This entry holds the formation energy, volume per atom and density of states near the Fermi level of 10 crystals of space group P4/mbm, as calculated with r2SCAN in the unnamed plane-wave code.

| crystal | formation energy (eV/atom) | volume per atom (Å³) | DOS within 0.2 eV of the Fermi level (states/eV per atom) |
|---|---|---|---|
| Ti2IrSi2 | −0.9679 | 14.57 | 0.5 |
| Zr2TiSi2 | −0.8988 | 17.69 | 0.9 |
| Ti2TaSi2 | −0.7971 | 15.21 | 0.4 |
| Zr2TaGe2 | −0.7923 | 18.36 | 0.4 |
| TiTa2Si2 | −0.7303 | 15.34 | 0.2 |
| Hf3Ga2 | −0.5152 | 19.11 | 1.0 |
| Hf3B2 | −0.4817 | 14.54 | 0.9 |
| La2InNi2 | −0.4381 | 22.54 | 0.7 |
| Th3Pb2 | −0.4311 | 31.76 | 0.9 |
| Th3Al2 | −0.2635 | 27.56 | 1.1 |

Of all entries, Th3Pb2 shows the largest volume per atom (31.76 Å³) and Hf3B2 the smallest (14.54 Å³). On the whole, the formation energy rises with the volume per atom: where the volume per atom is larger, the formation energy is mostly higher too. Compare Zr2TiSi2 and Hf3B2: volume per atom 17.69 Å³ and 14.54 Å³, formation energy −0.8988 eV/atom and −0.4817 eV/atom. Here the crystal with the larger volume per atom has the lower formation energy, against the trend. Ti2IrSi2 and Hf3B2 are almost equal in volume per atom, at 14.57 Å³ and 14.54 Å³, but clearly apart in formation energy, at −0.9679 eV/atom and −0.4817 eV/atom.